## Table of distance to the site's neighbours, substitution energy and change in volume per atom for zinc-doped crystals

The table lists the calculated distance to the site's neighbours, substitution energy and change in volume per atom of 7 zinc-doped crystals, obtained with PET-OMat-S in UPET.

| crystal | crystal structure | defect | mean distance to neighbours (Å) | substitution energy (eV) | change in volume (%) |
|---|---|---|---|---|---|
| PbTe | rock salt | Zn-doped, cell of 32 atoms | 3.205 | 0.42 | 0.381 |
| TiCo | CsCl type | Zn-doped, cell of 32 atoms | 2.623 | 0.10 | -0.847 |
| AlAuO2 | P6_3/mmc | Zn-doped, cell of 32 atoms | 2.068 | 4.25 | 1.236 |
| Pd | fcc | Zn-doped, cell of 27 atoms | 2.762 | -1.46 | -0.395 |
| InBP2 | R3m | Zn-doped, cell of 28 atoms | 2.324 | -0.88 | -2.866 |
| GaInSb2 | R3m | Zn-doped, cell of 28 atoms | 2.703 | 0.20 | -0.588 |
| Al5Ga2As7 | C2 | Zn-doped, cell of 28 atoms | 2.478 | 0.56 | -0.112 |

Crystals with a larger change in volume per atom generally have a higher substitution energy. Zn-doped Pd departs from this: its change in volume per atom is larger than that of Zn-doped TiCo (-0.395 % against -0.847 %), yet its substitution energy is lower (-1.46 eV against 0.10 eV). The substitution energy ranges from -1.46 eV for Zn-doped Pd to 4.25 eV for Zn-doped AlAuO2. Defect energies are for neutral defects, with atoms exchanged with the pure elements.